### Point defects in crystals that contain platinum: outward shift of the neighbours and maximum gap near the Fermi level

Calculations with PBE in GPAW gave the outward shift of the neighbours and maximum gap near the Fermi level of the 10 point defects in crystals that contain platinum in this table.

| crystal | crystal structure | defect | mean outward shift of neighbours (Å) | max. gap near the Fermi level (eV) |
|---|---|---|---|---|
| CdPtF6 | R-3 | Pt vacancy, cell of 31 atoms | 0.4 | 1.7 |
| K2PtBr4 | P4/mmm | Pt vacancy, +2.4% biaxial strain in the (001) plane, cell of 27 atoms | 0.4 | 1.5 |
| K2Pt4Se3S3 | Cm | Pt vacancy (site 3 of 3), cell of 23 atoms | 0.2 | 0.3 |
| PtSiS | P2_13 | Pt vacancy, cell of 23 atoms | 0.0 | 0.4 |
| K2PtH6 | Fm-3m | H vacancy, cell of 35 atoms | 0.0 | 2.0 |
| Pt4SeS7 | – | Se-on-S antisite (site 3 of 3), sheet, cell of 36 atoms | 0.0 | 1.6 |
| TiPtGe | half-Heusler | Ti vacancy, cell of 23 atoms | 0.0 | 0.5 |
| Pt2TeSe3 | – | Te-on-Se antisite (site 1 of 3), sheet, cell of 24 atoms | 0.0 | 0.4 |
| PtSe2 | – | Pt vacancy, sheet, cell of 35 atoms | -0.1 | 0.5 |
| TiPtSi | half-Heusler | Pt vacancy, cell of 23 atoms | -0.1 | 0.6 |

At 2.0 eV, the maximum gap near the Fermi level of the H vacancy in K2PtH6 is the largest. At 0.3 eV, that of the Pt vacancy in K2Pt4Se3S3 is the smallest. Sorting by maximum gap near the Fermi level does not sort the crystals by outward shift of the neighbours in any clear way.